We report the mean nearest-neighbour distance and lattice parameter c of 9 crystals of space group P4_2/mmc. The values were obtained from LDA calculations in SIESTA. The mean atomic mass in the table is not a result of the calculations. It follows directly from the chemical formula.

```
crystal  mean nearest-neighbour distance (Å)  mean atomic mass (u)  c (Å)
PtS                                     2.30                 113.6   6.09
CuSe                                    2.38                  71.3   6.30
AgO                                     2.10                  61.9   5.47
PdO                                     2.01                  61.2   5.32
TaO2F                                   1.93                  58.0   7.64
ZnO                                     1.98                  40.7   5.30
CuO                                     1.91                  39.8   5.07
CoO                                     1.84                  37.5   5.15
NiO                                     1.85                  37.3   4.96
```

Across the table, the lattice parameter c spans from 4.96 Å for NiO up to 7.64 Å for TaO2F. A higher mean atomic mass generally goes with a larger lattice parameter c, although not in every case. PtS and TaO2F run against this tendency. PtS has the higher mean atomic mass of the two (113.6 u against 58.0 u), yet its lattice parameter c is smaller (6.09 Å against 7.64 Å).